The following table holds calculated values. It gives the net spin moment per atom, formation energy and volume per atom for 12 crystals that contain germanium. The calculations used PBE+U in VASP 6.6.1. Mean atomic mass comes directly from the formula. The calculations do not produce it.

```
crystal       structure  mean atomic mass (u)  net moment per atom (μB)  formation energy (eV/atom)  volume per atom (Å³)
GdNiGe3            P2/m                  86.8                      0.00                       -0.57                 18.55
GdNiGe             Pnma                  96.2                      2.39                       -0.73                 18.35
NiAg2GeO4            Pc                  51.4                      0.25                       -1.17                 14.11
Tl3Fe3Ge2O7         P-1                  69.2                      0.00                       -1.29                 22.90
Fe4GeO7              P3                  34.0                      0.08                       -1.69                 11.29
Cs4FeGe2O7          P-1                  60.3                      0.29                       -1.98                 23.47
RbFeGeO4           Pnma                  39.7                      0.00                       -1.99                 18.58
BaNiGeO4     P2_12_12_1                  47.5                      0.00                       -2.22                 15.47
BaCoGe2O6          C2/c                  43.8                      0.00                       -2.25                 13.82
SrMn2Ge2O8           P1                  36.2                      0.61                       -2.27                 14.58
CaCr2GeO6            Cc                  31.3                      0.60                       -2.44                 11.48
Ca2EuGe3O9          P-1                  39.6                      0.47                       -2.73                 15.45
```

GdNiGe3 has the highest formation energy in the table, at -0.57 eV/atom. Ca2EuGe3O9 has the lowest, at -2.73 eV/atom. Where the formation energy is higher, the mean atomic mass is usually higher too. Fe4GeO7 and BaCoGe2O6 form an exception. Fe4GeO7 has the higher formation energy of the two, with -1.69 eV/atom against -2.25 eV/atom. Its mean atomic mass, however, is lower, with 34.0 u against 43.8 u. Consider the 4 crystals that contain nickel. Their formation energy has a mean of -1.17 eV/atom. The other crystals have a mean formation energy of -2.08 eV/atom. These results say nothing about whether each crystal can be made. Some are known only from calculations.